Here are 8 point defects in crystals that contain gold, each with its defect formation energy and maximum shift of a host atom. None of these numbers is measured. They come from PET-MAD-S 1.6 calculations that I ran in UPET 0.3.1.

| crystal | crystal structure | defect | defect formation energy (eV) | max. shift of a host atom (Å) |
|---|---|---|---|---|
| Ag6AuPd | P4/mmm | Ag-on-Au antisite, cell of 32 atoms | 0.173 | 0.01 |
| Au3Pt5 | I4/mmm | Pt-on-Au antisite (next to 4 Au and 8 Pt), cell of 32 atoms | -0.157 | 0.03 |
| Ag3Au | P-6m2 | Ag vacancy (next to 9 Ag and 3 Au), cell of 35 atoms | 0.827 | 0.04 |
| LiZn2Au | Heusler | Au-on-Li antisite, cell of 32 atoms | 0.603 | 0.07 |
| BeAu | P2_13 | Au vacancy, cell of 31 atoms | 1.327 | 0.14 |
| NaAu2 | cubic Laves | Na vacancy, cell of 23 atoms | 1.446 | 0.24 |
| KAu4Sn2 | I4/mcm | K interstitial, cell of 29 atoms | 0.217 | 0.69 |
| Au2PbP2 | Cmcm | P vacancy, cell of 29 atoms | 2.072 | 1.62 |

The defect formation energies range from -0.157 eV for the Pt-on-Au antisite in Au3Pt5 up to 2.072 eV for the P vacancy in Au2PbP2. The defect formation energy and the maximum shift of a host atom largely move in step: the higher the one, the larger the other, as a rule. The rule does not hold for the Ag vacancy in Ag3Au compared with the K interstitial in KAu4Sn2. Its defect formation energy is higher (0.827 eV versus 0.217 eV), but its maximum shift of a host atom is smaller (0.04 Å versus 0.69 Å).

These are neutral defects, with energies counted for atoms exchanged with the pure elements.